Below are the energy above the bulk, minimum direct gap and ionisation energy of 6 single layers. The calculations used optB88-vdW as implemented in SIESTA.

| crystal | energy above the bulk (J/m²) | minimum direct gap (eV) | ionisation energy (eV) |
|---|---|---|---|
| BN | 0.5 | 4.6 | 6.105 |
| SbBr3 | 0.3 | 2.7 | 6.855 |
| SnO | 0.4 | 2.6 | 5.412 |
| HfBrN | 0.3 | 2.1 | 6.170 |
| Pt2SnS6 | 0.4 | 1.9 | 6.652 |
| NbS2Cl2 | 0.4 | 1.5 | 5.693 |

Knowing the minimum direct gap of a crystal in this table tells little about its energy above the bulk. The minimum direct gap is largest for BN, at 4.6 eV, and smallest for NbS2Cl2, at 1.5 eV.